Calculations with PBE in VASP gave the work function and surface energy of 15 films with (100) faces, which are collected in the table.

```
crystal	crystal structure	film	work function (eV)	surface energy (J/m²)
Co2ReWP2(100)	Pmn2_1	7.6 Å	4.953	2.36
PdIr2(100)	I4/mmm	5.5 Å	4.922	2.47
AlCu3(100)	Pmmn	8.5 Å	4.758	1.29
TaAs2(100)	C2/m	12.3 Å	4.751	1.48
NiGe(100)	Pnma	13.5 Å	4.585	1.71
Ni2Cu5(100)	C2/m	7.9 Å	4.579	1.85
MgZnO2(100)	Pmmn	4.6 Å	4.565	1.88
PdPtGe2(100)	Pmn2_1	5.5 Å	4.532	1.08
Ni2SiGe(100)	Pmn2_1	5.1 Å	4.511	1.53
NbSi2(100)	I4/mmm	8.2 Å	4.457	2.24
Ni2B(100)	I4/mcm	9.9 Å	4.368	2.62
W2MoSi6(100)	Fmmm	9.1 Å	4.316	2.23
FeCoNi(100)	I4mm	3.7 Å	4.315	2.32
LaIrGe3(100)	I4mm	4.5 Å	4.209	0.98
Hf4CdPt(100)	C2/m	5.8 Å	3.854	2.56
```

The work function ranges from 3.854 eV for Hf4CdPt(100) to 4.953 eV for Co2ReWP2(100). The values of the surface energy and of the work function appear unrelated in this table.